I ran MACE-MPA-0+D3(BJ) calculations in MACE for 11 crystals of three elements, and the table gives the resulting volume per atom and maximum zone-centre phonon frequency without LO shift.

| crystal | volume per atom (Å³) | max. phonon at Γ, no LO shift (cm⁻¹) |
|---|---|---|
| Ge2AsP (Cm) | 21.88 | 319.39 |
| Mg2AsCl (P3m1) | 22.74 | 322.05 |
| Mg3SeS2 (P3m1) | 23.71 | 370.91 |
| BiSb3S6 (Cm) | 24.24 | 281.90 |
| Na5Br2Cl3 (C2/m) | 23.43 | 186.62 |
| GaInSe2 (P-6m2) | 27.04 | 278.54 |
| GaCuSe2 (I-42d) | 21.77 | 240.18 |
| ZnTeO4 (F-43m) | 27.73 | 829.80 |
| GaBN2 (Pmm2) | 12.10 | 1197.24 |
| Mo2SeS3 (P3m1) | 18.32 | 478.80 |
| Al4SbAs3 (P-43m) | 23.99 | 338.46 |

At the upper end of the volume per atom values is ZnTeO4 with 27.73 Å³. At the lower end is GaBN2 with 12.10 Å³. Within this table, knowing the maximum zone-centre phonon frequency without LO shift of a crystal tells one little about its volume per atom.